Mean nearest-neighbour distance, surface energy and density of states near the Fermi level for a set of films with (100) faces

This table summarizes calculated values of mean nearest-neighbour distance, surface energy and density of states near the Fermi level for 9 films with (100) faces. Each value comes from PBE, as implemented in VASP.

| crystal | crystal structure | film | mean nearest-neighbour distance (Å) | surface energy (J/m²) | DOS within 0.2 eV of the Fermi level (states/eV per atom) |
|---|---|---|---|---|---|
| VWN2(100) | Imm2 | 7.1 Å | 2.0557 | 2.6 | 0.549 |
| Ti4CN(100) | Cmmm | 10.6 Å | 2.0753 | 2.6 | 0.893 |
| HfCo2Si2(100) | I4/mmm | 3.7 Å | 2.3187 | 2.3 | 0.832 |
| CuSe2(100) | Pnnm | 7.6 Å | 2.3935 | 0.4 | 0.638 |
| Ni3Pt2(100) | C2/m | 11.2 Å | 2.5652 | 2.0 | 1.581 |
| NbW2Si6(100) | C2/m | 12.0 Å | 2.5795 | 2.2 | 0.521 |
| Al4RuMo(100) | Cmmm | 6.8 Å | 2.6217 | 1.5 | 0.767 |
| LiAl3(100) | I4/mmm | 10.1 Å | 2.8031 | 0.9 | 0.397 |
| LaSbTe(100) | P4/nmm | 11.1 Å | 3.1470 | 0.8 | 0.477 |

Crystals with a larger mean nearest-neighbour distance tend to have a lower surface energy. An example of an exception is provided by Al4RuMo(100) and CuSe2(100). The mean nearest-neighbour distance is larger for Al4RuMo(100) (2.6217 Å) than for CuSe2(100) (2.3935 Å), but the surface energy is higher for Al4RuMo(100), at 1.5 J/m² against 0.4 J/m².